**Calculated band gap, ionisation energy and electron affinity for films that contain lithium**

The band gap, ionisation energy and electron affinity given here for 8 films that contain lithium were obtained by calculation, using LAK as implemented in VASP. The crystal structures had been relaxed with r2SCAN before these calculations were made.

```
crystal	crystal structure	film	band gap (eV)	ionisation energy (eV)	electron affinity (eV)
Li4HN(001)	I4_1/a	7.4 Å	0.93	2.5	1.54
Li2GePbS4(100)	I-42m	16.2 Å	2.34	6.6	4.27
Li2S(11-20)	P6_3/mmc	7.8 Å	3.75	5.4	1.64
Li2CN2(100)	I4/mmm	7.3 Å	3.83	5.1	1.32
LiC(100)	Immm	7.3 Å	4.03	6.3	2.27
Li2GeO3(100)	Cmc2_1	14.5 Å	4.62	6.6	1.95
LiBO2(010)	P2_1/c	6.6 Å	5.87	6.8	0.89
LiCl(110)	rock salt	3.6 Å	5.90	7.5	1.59
```

There is a tendency, with some exceptions, for the ionisation energy to be higher in crystals where the band gap is larger. Compare Li2CN2(100) with Li2GePbS4(100). Although Li2CN2(100) has the larger band gap (3.83 eV, against 2.34 eV for Li2GePbS4(100)), its ionisation energy of 5.1 eV is lower than the 6.6 eV of Li2GePbS4(100).